Gap between filled and empty levels and maximum atomic spin moment of point defects in crystals that contain phosphorus

For 9 point defects in crystals that contain phosphorus, the table gives the gap between filled and empty levels and maximum atomic spin moment that r2SCAN+D3(BJ)-ATM calculations in the unnamed plane-wave code yield. The crystal structures come from an earlier relaxation with r2SCAN.

```
crystal     crystal structure                                                defect  gap between filled and empty levels (eV)  max. spin moment of an atom (μB)
AlInAsP                   R3m  As vacancy (next to 3 Al and 1 In), cell of 31 atoms                                       0.0                             0.066
GaInAsP                  Pmm2                          As vacancy, cell of 31 atoms                                       0.0                             0.069
AlIn5Sb2P4               P3m1                             S-doped, cell of 36 atoms                                       0.0                             0.195
MgSiP2                  I-42d                            Ge-doped, cell of 40 atoms                                       0.7                             0.251
AlGa3P2N2                  Cm                          Al vacancy, cell of 31 atoms                                       0.3                             0.310
Al4GaP5                  Imm2   P vacancy (next to 3 Al and 1 Ga), cell of 29 atoms                                       0.2                             0.090
HgP4                   P2_1/c                    P-on-Hg antisite, cell of 40 atoms                                       0.3                             0.202
Al4CdP4Se                 R3m            Al vacancy (site 4 of 4), cell of 39 atoms                                       0.0                             0.168
SrRuP2O8                 C2/m                            As-doped, cell of 36 atoms                                       0.4                             1.254
```

As a rule, the gap between filled and empty levels is larger where the maximum atomic spin moment is larger. Compare S-doped AlIn5Sb2P4 with the P vacancy in Al4GaP5: the maximum atomic spin moment is 0.195 μB for S-doped AlIn5Sb2P4 and 0.090 μB for the P vacancy in Al4GaP5, while the gap between filled and empty levels is 0.0 eV and 0.2 eV. So the crystal with the larger maximum atomic spin moment here has the smaller gap between filled and empty levels. The smallest maximum atomic spin moment belongs to the As vacancy in AlInAsP (0.066 μB), the largest maximum atomic spin moment to As-doped SrRuP2O8 (1.254 μB).